For this report, the volume per atom and formation energy of 17 crystals that contain sodium were calculated with MACE-MPA-0 using MACE, and the results are collected in the following table. The column for mean atomic mass follows from the formula alone and is therefore not a calculated result.

```
crystal        structure  volume per atom (Å³)  formation energy (eV/atom)  mean atomic mass (u)
NaIn           CsCl type                  27.7                     −0.0779                    69
NaMgAlSe3           C2/c                  25.4                     −0.9043                    52
NaLiMn2Se4            Pm                  24.0                     −0.5837                    57
NaLiCu2S2           Immm                  23.2                     −0.6616                    37
Na6SbPS8             P-4                  23.1                     −0.8378                    34
Na4Br2O           I4/mmm                  22.4                     −1.5575                    38
Na2SeO              P31m                  20.3                     −1.0614                    35
NaCuSe            P4/nmm                  19.3                     −0.6049                    55
NaBiO2              C2/m                  17.9                     −1.4088                    66
KNa2LiO2            I4mm                  17.3                     −1.3380                    21
Na2SeO            P4/mmm                  16.0                     −0.8935                    35
BaNaZrBiO6      P4_2/mmc                  15.1                     −2.2974                    56
NaClO4          P4_2/nmc                  14.8                     −0.7034                    20
Na2O        antifluorite                  14.6                     −1.3046                    21
Na2GeO3           Cmc2_1                  14.5                     −1.9294                    28
Na2TaNbO6           C2/c                  14.1                     −2.6459                    42
NaAl3Ag2O6          C2/m                  10.7                     −2.1635                    35
```

Crystals with a higher formation energy tend to have a larger volume per atom as well, although this is a general tendency and not a strict rule. Not all crystals fit this pattern, as the case of NaClO4 and Na4Br2O shows: the formation energy of NaClO4 is higher (−0.7034 eV/atom against −1.5575 eV/atom), while its volume per atom is smaller (14.8 Å³ against 22.4 Å³). The crystals NaMgAlSe3 and Na2SeO (P4/mmm) show that a similar formation energy does not mean a similar volume per atom, since their formation energy values are −0.9043 eV/atom and −0.8935 eV/atom but their volume per atom values are 25.4 Å³ and 16.0 Å³. The volume per atom ranges from 10.7 Å³ for NaAl3Ag2O6, which has the smallest volume per atom, up to 27.7 Å³ for NaIn, which has the largest volume per atom. The 11 crystals that contain oxygen have a mean volume per atom of 16.2 Å³, compared with 23.8 Å³ for the rest.

Whether all of these crystals can be made is not something these calculations can show, and some of them are purely hypothetical.